Calculated with HSE12s in the unnamed plane-wave code, the volume per atom and density of 6 crystals of space group Fm-3m are collected in the table below. The mean atomic mass is not a calculated result but follows from the formula.

| crystal | mean atomic mass (u) | volume per atom (Å³) | density (g/cm³) |
|---|---|---|---|
| Au7Sn | 187 | 18.225 | 17.1 |
| Pt7Sn | 186 | 15.574 | 19.8 |
| Rh7Sn | 105 | 14.036 | 12.4 |
| Cu7Ge | 65 | 12.427 | 8.6 |
| GaCu7 | 64 | 12.423 | 8.6 |
| Cu7Si | 59 | 12.043 | 8.2 |

Without exception, ranking these crystals by volume per atom gives the same sequence as ranking them by mean atomic mass. The 3 crystals that contain copper have a mean volume per atom of 12.298 Å³, the others one of 15.945 Å³. The volume per atom ranges from 12.043 Å³ for Cu7Si to 18.225 Å³ for Au7Sn.